Here we look at 12 crystals of space group P4/mmm. For each one, the density, shear modulus, Debye temperature and mean nearest-neighbour distance were calculated with PET-OMAD-S, using UPET.

| crystal | density (g/cm³) | shear modulus (GPa) | elastic Debye temperature (K) | mean nearest-neighbour distance (Å) |
|---|---|---|---|---|
| ZrTiCN | 6.2 | 160 | 750 | 2.21 |
| TiRu2Si | 8.8 | 137 | 553 | 2.57 |
| Ti2BeRu | 6.3 | 63 | 443 | 2.60 |
| Ta2SiC | 12.1 | 90 | 379 | 2.39 |
| MgZnSe2 | 5.3 | 39 | 335 | 2.68 |
| SrAuO2 | 8.9 | 45 | 305 | 2.25 |
| Li6MgZn | 1.5 | 8 | 295 | 2.81 |
| KCu4S3 | 4.8 | 17 | 248 | 2.42 |
| La2AsP | 5.7 | 16 | 187 | 3.04 |
| CaPb | 7.2 | 18 | 173 | 3.39 |
| CsCaIBr2 | 3.9 | 10 | 155 | 3.10 |
| CaTl2Sn | 8.9 | 16 | 150 | 3.33 |

Of the crystals in the table, ZrTiCN has the highest Debye temperature, at 750 K, and CaTl2Sn has the lowest, at 150 K. In most cases, a crystal whose shear modulus is higher also has a higher Debye temperature. Compared with Li6MgZn, CaPb has the higher shear modulus (18 GPa against 8 GPa), yet its Debye temperature of 173 K is lower than the 295 K of Li6MgZn.